### Crystals of three elements: density of states near the Fermi level and volume per atom

Below are PBE results for 13 crystals of three elements. The calculations were run in VASP and give the density of states near the Fermi level and volume per atom of each crystal. The volumes in this study come from PBE, which usually overestimates them slightly. The densities are therefore expected to be slightly too low.

| crystal | structure | DOS within 0.2 eV of the Fermi level (states/eV per atom) | volume per atom (Å³) |
|---|---|---|---|
| Fe3NiP4 | Pm | 0.398 | 11.5 |
| TiCo4Mo | F-43m | 1.776 | 12.1 |
| Co2PdSi6 | Immm | 0.273 | 13.9 |
| TaCo2W2 | I4/mmm | 1.145 | 14.3 |
| YNi2Si2 | I4/mmm | 0.624 | 15.0 |
| AlCuAg2 | Pmm2 | 0.315 | 15.7 |
| LaFe2P2 | I4/mmm | 0.733 | 15.9 |
| Li3Ti2Zn3 | P4mm | 0.845 | 16.1 |
| YNiCu | Imma | 0.701 | 16.3 |
| CaV2As2 | P-3m1 | 0.480 | 19.7 |
| Ni3PtPb4 | R3m | 0.534 | 19.9 |
| TaSiGe2 | P3m1 | 0.703 | 23.3 |
| ScInGe | half-Heusler | 0.989 | 25.2 |

The data give no sign of a systematic connection between volume per atom and density of states near the Fermi level. The density of states near the Fermi level of TiCo4Mo is the highest in this set, at 1.776 states/eV per atom. At the other end, Co2PdSi6 has a density of states near the Fermi level of 0.273 states/eV per atom.